For 7 crystals of space group I4/mmm, the density and longitudinal speed of sound given below were calculated with PET-OMat-S using UPET.

```
crystal	density (g/cm³)	longitudinal speed of sound (km/s)
K2MgCrF6	3.094	5.72
V8Pt	8.172	5.70
MnFeNi2	8.393	4.75
ScPd7As2	9.326	4.54
Fe3Pd2	9.385	4.83
Cu2Pb	10.370	2.97
Al2NiPt5	15.568	4.51
```

- Of the crystals listed, K2MgCrF6 has the highest longitudinal speed of sound (5.72 km/s) and Cu2Pb the lowest longitudinal speed of sound (2.97 km/s).
- The longitudinal speed of sound broadly runs against the density: crystals whose density is higher mostly have a lower longitudinal speed of sound.
- The tendency does not hold for Fe3Pd2 and MnFeNi2: the density of Fe3Pd2 is higher (9.385 g/cm³ against 8.393 g/cm³), while its longitudinal speed of sound is higher (4.83 km/s against 4.75 km/s).